Each of the 10 titanium-doped crystals below was calculated with PET-OMAD-S in UPET, and the table gives the resulting change in volume per atom and distance to the site's neighbours.

\begin{tabular}{lrrrr}
\hline
crystal & crystal structure & defect & change in volume (\%) & mean distance to neighbours (Å) \\
\hline
CoSi2 & fluorite & Ti-doped, cell of 24 atoms & 1.38 & 2.3437 \\
Hf8C5 & R-3m & Ti-doped, cell of 26 atoms & -0.94 & 2.1603 \\
YScGaAu & P-43m & Ti-doped, cell of 32 atoms & -1.75 & 2.7515 \\
TaNbCr4 & F-43m & Ti-doped, cell of 24 atoms & -0.44 & 2.8632 \\
W & bcc & Ti-doped, cell of 32 atoms & -0.10 & 2.7370 \\
ZrTa2C3 & P-3m1 & Ti-doped, cell of 24 atoms & -0.66 & 2.2105 \\
TaNbP2 & P-6m2 & Ti-doped, cell of 36 atoms & -0.19 & 2.5010 \\
Sc6AlInC2 & P4/mmm & Ti-doped, cell of 30 atoms & -1.26 & 2.1202 \\
InSb & Cmcm & Ti-doped, cell of 24 atoms & -2.28 & 3.0762 \\
Nb & bcc & Ti-doped, cell of 32 atoms & -0.23 & 2.8473 \\
\hline
\end{tabular}

There is no clear connection here between the change in volume per atom and the distance to the site's neighbours. The largest change in volume per atom in the set belongs to Ti-doped CoSi2 at 1.38 %, the smallest to Ti-doped InSb at -2.28 %.